# Elastic constant C12 and Young's modulus for crystals of three elements

Calculations with PET-MAD-S 1.6 in UPET gave the elastic constant C12 and Young's modulus shown here. The set covers 13 crystals of three elements.

```
crystal   structure  C12 (GPa)  Young's modulus (GPa)
Mg3Te2Se      I-4m2      21.15                     39
Zr4CN3        Pm-3m      71.71                    362
Li3TlSe3      Pm-3m      18.31                     53
LiSbS3          R3c      27.97                     69
Mg2PBr         P3m1      29.49                     57
Nb6AlIn        Pm-3     100.01                    122
Al2InP3        P3m1      47.76                    101
Ti3Cu2W      P4/mmm     137.58                    102
TaV2N3          R32     154.90                    575
Hg2PbP2       P-4m2      48.42                     45
YB2C2        P4/mbm     212.72                    261
GeSnS2       P4/mmm      57.87                     77
IrWO6        P4/mmm     254.14                    301
```

Top of the range in elastic constant C12: IrWO6, 254.14 GPa. Bottom: Li3TlSe3, 18.31 GPa. In most cases, where the Young's modulus is higher, the elastic constant C12 is higher. The trend fails for LiSbS3 against Hg2PbP2. Young's modulus: 69 GPa and 45 GPa. Elastic constant C12: 27.97 GPa and 48.42 GPa. The elastic constant C12 of LiSbS3 is lower despite the higher Young's modulus.